Point defects in crystals that contain gallium and their density of states near the Fermi level and change in volume per atom

Here we have 7 point defects in crystals that contain gallium, and for each one the table lists the density of states near the Fermi level and change in volume per atom, which we calculated with PBEsol in VASP 6.6.1.

| crystal | crystal structure | defect | DOS within 0.4 eV of the Fermi level (states/eV per atom) | change in volume (%) |
|---|---|---|---|---|
| Ti6AlGaC2 | P4/mmm | 16.7% Mg | 0.675 | 1.803 |
| ScGaSb2 | R-3m | 25% Zn | 0.653 | -1.009 |
| GaInTe2 | R-3m | Cd-doped, cell of 28 atoms | 0.400 | -0.653 |
| AlGaAu | R-3m | Pt-doped, cell of 24 atoms | 0.285 | -0.687 |
| Ga2SbAs | R3m | Se-doped, cell of 32 atoms | 0.136 | -0.280 |
| Al2Ga2PN3 | P3m1 | Se-doped, cell of 32 atoms | 0.089 | 1.484 |
| Ga2CO | P3m1 | N-doped, cell of 36 atoms | 0.073 | -0.253 |

For change in volume per atom, the two ends are Ti6AlGaC2 with 16.7% Mg at 1.803 % and ScGaSb2 with 25% Zn at -1.009 %. If you try to match density of states near the Fermi level against change in volume per atom, nothing systematic comes out here.